Results for sheets that contain chlorine: band gap, effective electron mass and ionisation energy

All values in the table were calculated with r2SCAN+D3(BJ) using GPAW. They cover the band gap, effective electron mass and ionisation energy of 9 sheets that contain chlorine.

\begin{tabular}{lrrrr}
\hline
crystal & form & band gap (eV) & electron mass (mₑ) & ionisation energy (eV) \\
\hline
Bi2BrClO2 & single layer & 2.98 & 0.3 & 7.57 \\
BiClO & single layer & 3.18 & 0.3 & 7.69 \\
GaTeCl & single layer & 2.75 & 0.3 & 6.89 \\
ZnCdBr2Cl2 & 2 layers & 4.00 & 0.4 & 7.55 \\
MgCl2 & 2 layers & 6.87 & 0.4 & 8.58 \\
CdCl2 & 3 layers & 4.38 & 0.4 & 8.33 \\
MgCd2Cl6 & 3 layers & 4.58 & 0.4 & 8.29 \\
Cd2I3Cl & 3 layers & 2.48 & 0.4 & 6.63 \\
AlCl3 & single layer & 6.28 & 1.3 & 8.29 \\
\hline
\end{tabular}

The ionisation energy ranges from 6.63 eV for Cd2I3Cl to 8.58 eV for MgCl2. Across the table, ionisation energy and band gap largely rise together. CdCl2 and AlCl3 do not follow this: CdCl2 has the higher ionisation energy (8.33 eV against 8.29 eV), but its band gap is smaller (4.38 eV against 6.28 eV). For CdCl2 and AlCl3 the ionisation energy nearly matches (8.33 eV, 8.29 eV), while the band gap clearly does not (4.38 eV, 6.28 eV).